## Calculated maximum shift of a host atom, defect formation energy and outward shift of the neighbours for zinc vacancies in crystals that contain sulfur

I ran PBEsol calculations in the unnamed code for 6 zinc vacancies in crystals that contain sulfur and collected their maximum shift of a host atom, defect formation energy and outward shift of the neighbours in the table below.

```
crystal	crystal structure	defect	max. shift of a host atom (Å)	defect formation energy (eV)	mean outward shift of neighbours (Å)
ZnCd3S4	P-43m	Zn vacancy, cell of 31 atoms	0.06	4.3	0.0
ZnS	zinc blende	Zn vacancy, cell of 31 atoms	0.08	4.1	-0.1
ZnCuS2	P-4m2	Zn vacancy, cell of 31 atoms	0.12	3.2	-0.1
Zn3Cd2Te2S3	R3m	Zn vacancy (site 2 of 3), cell of 29 atoms	0.25	3.0	0.1
Zn5Te2Se2S	R3m	Zn vacancy (next to 4 Te), cell of 29 atoms	0.29	1.6	-0.3
Zn5Te2S3	C2	Zn vacancy (site 3 of 3), cell of 39 atoms	0.57	2.5	-0.3
```

Of all entries, the Zn vacancy in ZnCd3S4 shows the highest defect formation energy (4.3 eV), while the Zn vacancy in Zn5Te2Se2S shows the lowest defect formation energy (1.6 eV). The data show an inverse link between defect formation energy and maximum shift of a host atom, although some crystals may not follow it.

Not every crystal fits. Compared with the Zn vacancy in Zn5Te2Se2S, the Zn vacancy in Zn5Te2S3 has a higher defect formation energy (2.5 eV versus 1.6 eV) but a larger maximum shift of a host atom (0.57 Å versus 0.29 Å). Crystals that contain tellurium (3 of them) average 2.4 eV in defect formation energy, while the remaining ones average 3.9 eV. I treat the defects as neutral, with energies for exchanging atoms with the pure elements.